**Calculated volume per atom and formation energy for crystals that contain vanadium**

The table lists the volume per atom and formation energy of 12 crystals that contain vanadium, calculated with TPSS in VASP. The mean atomic mass column follows directly from each formula and was not calculated.

| crystal | structure | mean atomic mass (u) | volume per atom (Å³) | formation energy (eV/atom) |
|---|---|---|---|---|
| ZrV2 | cubic Laves | 64.4 | 16.14 | 0.0507 |
| VFeSb | half-Heusler | 76.2 | 15.80 | -0.1791 |
| V2Al | I4/mmm | 43.0 | 13.96 | -0.1860 |
| VBeFe2 | Heusler | 42.9 | 10.14 | -0.2400 |
| Nb2V3WC3 | R3 | 62.1 | 12.22 | -0.4361 |
| VAlFe2 | Heusler | 47.4 | 11.34 | -0.4568 |
| VN | wurtzite | 32.5 | 10.72 | -0.7620 |
| VN | zinc blende | 32.5 | 11.03 | -0.8053 |
| V4CN3 | Pm-3m | 32.2 | 8.75 | -0.9221 |
| VN | rock salt | 32.5 | 8.69 | -1.0337 |
| VN | WC type | 32.5 | 8.56 | -1.2401 |
| Cs2CaV4O12 | P4/mmm | 36.9 | 18.21 | -2.4433 |

ZrV2 has the highest formation energy (0.0507 eV/atom), while Cs2CaV4O12 has the lowest formation energy (-2.4433 eV/atom). Where the formation energy is higher, the mean atomic mass is mostly higher too. Compare V4CN3 with Cs2CaV4O12: the formation energy is -0.9221 eV/atom against -2.4433 eV/atom, so higher for V4CN3, while the mean atomic mass of V4CN3 is lower, 32.2 u against 36.9 u. Another exception is V2Al. Although it has a higher formation energy than Nb2V3WC3 (-0.1860 eV/atom compared with -0.4361 eV/atom), its mean atomic mass of 43.0 u is lower than the 62.1 u found for Nb2V3WC3.